## Computed band gap and ionisation energy of films that contain tellurium

For 13 films that contain tellurium, the band gap and ionisation energy given below were calculated with PBEsol using GPAW 26.7.0. Before these calculations, the crystal structures had been relaxed with PBE.

| crystal | crystal structure | film | band gap (eV) | ionisation energy (eV) |
|---|---|---|---|---|
| Cd4Te3Se(010) | Cm | 4.6 Å | 2.3 | 5.639 |
| MgTe(10-10) | wurtzite | 4.0 Å | 2.9 | 5.881 |
| InCuTe2(110) | I-42d | 6.7 Å | 0.5 | 4.896 |
| Ge2Sb2Te5(010) | Cm | 12.2 Å | 0.5 | 4.512 |
| TeO2(010) | P2_12_12_1 | 5.1 Å | 2.9 | 5.388 |
| HgCdTe2(11-20) | – | 7 Å, Te at the surface | 1.0 | 5.154 |
| Na2Te(010) | Pnma | 9.6 Å | 1.6 | 4.240 |
| MgCd3Te2Se2(11-20) | P3m1 | 9.0 Å | 1.6 | 5.631 |
| ZnTe(110) | zinc blende | 13.1 Å | 1.5 | 5.230 |
| GeSnSb2Te5(010) | Cm | 12.4 Å | 0.6 | 4.482 |
| GeSnTeSe(11-20) | R3m | 8.5 Å | 0.7 | 4.839 |
| Zn4TeSe2S(11-20) | P3m1 | 6.1 Å | 2.1 | 5.774 |
| Cd2TeS(11-20) | R3m | 8.9 Å | 1.3 | 5.594 |

MgTe(10-10) has the highest ionisation energy in the table, 5.881 eV, and Na2Te(010) the lowest, 4.240 eV. A larger band gap tends to go with a higher ionisation energy in this table.

Na2Te(010) and InCuTe2(110) go against this tendency: Na2Te(010) has the larger band gap (1.6 eV against 0.5 eV), yet its ionisation energy, 4.240 eV, is lower than that of InCuTe2(110), 4.896 eV. A mean ionisation energy of 4.611 eV holds for the 3 crystals that contain germanium, against 5.343 eV for the rest.